We calculated ionisation energy, electron affinity and minimum direct gap for 13 films with (11-20) faces that contain phosphorus. All values come from PBEsol calculations carried out in SIESTA. All crystals were first relaxed with r2SCAN, and the calculations were then performed on the relaxed structures.

```
crystal           crystal structure    film  ionisation energy (eV)  electron affinity (eV)  minimum direct gap (eV)
Cs4CdAsP(11-20)                 R3m  15.5 Å                   1.761                    1.27                    0.556
In5P3N2(11-20)                  R3m   5.8 Å                   4.882                    4.41                    0.599
In3AsPN(11-20)                 P3m1   7.9 Å                   5.022                    4.36                    0.728
NaSnP(11-20)                 P6_3mc   3.9 Å                   3.589                    2.75                    0.892
Al2SbP(11-20)                  P3m1  14.3 Å                   4.590                    3.90                    0.965
B2PN(11-20)                     R3m   5.8 Å                   5.357                    4.22                    1.161
Ga2PN(11-20)                   P3m1   5.3 Å                   5.313                    4.27                    1.242
CaCuP(11-20)               P6_3/mmc   4.0 Å                   3.645                    2.44                    1.318
AlInSbP(11-20)                  R3m   4.3 Å                   5.263                    3.54                    1.815
In3AsP2(11-20)                 P3m1   4.2 Å                   5.240                    3.44                    2.033
AlGa3InP5(11-20)                R3m   3.9 Å                   5.633                    3.65                    2.073
GaInP2(11-20)                   R3m   4.0 Å                   5.431                    3.52                    2.087
Al2In2P3N(11-20)               P3m1   3.8 Å                   5.468                    3.36                    2.127
```

In most pairs of crystals, the one with the higher ionisation energy also has the larger minimum direct gap. A departure from this pattern is seen for In3AsPN(11-20) and CaCuP(11-20). Their ionisation energies are 5.022 eV and 3.645 eV, so In3AsPN(11-20) has the higher ionisation energy, but the minimum direct gaps are 0.728 eV and 1.318 eV, so the minimum direct gap of In3AsPN(11-20) is smaller.

In minimum direct gap, the table spans from Cs4CdAsP(11-20), at 0.556 eV, up to Al2In2P3N(11-20), at 2.127 eV. B2PN(11-20) and GaInP2(11-20) have nearly the same ionisation energy (5.357 eV and 5.431 eV), yet their minimum direct gaps differ clearly: 1.161 eV and 2.087 eV.